# Crystals of three elements: effective electron mass and volume per atom

The table below lists the effective electron mass and volume per atom of 14 crystals of three elements, all calculated with PBEsol in SIESTA.

```
crystal   structure  electron mass (mₑ)  volume per atom (Å³)
ScAlO3         C2/m               1.287                 10.35
Be3PbO4       P-62c               1.614                 10.39
LaAlO3         R-3c               0.793                 10.83
Si2CO6         C222               0.612                 11.60
Al2InN3        P3m1               0.202                 12.20
Sc3InO6          Cm               0.589                 12.29
MgSn2O5        Cmcm               0.250                 13.51
YGaN2          P3m1               0.145                 14.79
Ca3Mg3N4       P2/m               0.131                 15.76
KGaF4         I-4m2               0.666                 15.83
Ga2CS          P3m1               0.402                 16.10
Hf2GeO6        C222               0.609                 21.73
Zn2TeSe      Pmc2_1               0.091                 25.83
Zn5Te4S         R3m               0.114                 26.88
```

If the crystals are compared in pairs, the one with the larger effective electron mass mostly has the smaller volume per atom. The trend does not hold for KGaF4 and Al2InN3. With 0.666 mₑ, KGaF4 has the larger effective electron mass (against 0.202 mₑ for Al2InN3), but its volume per atom is larger: 15.83 Å³ against 12.20 Å³. If we separate the 3 crystals that contain aluminium from the others, their mean volume per atom is 11.13 Å³ against 16.79 Å³.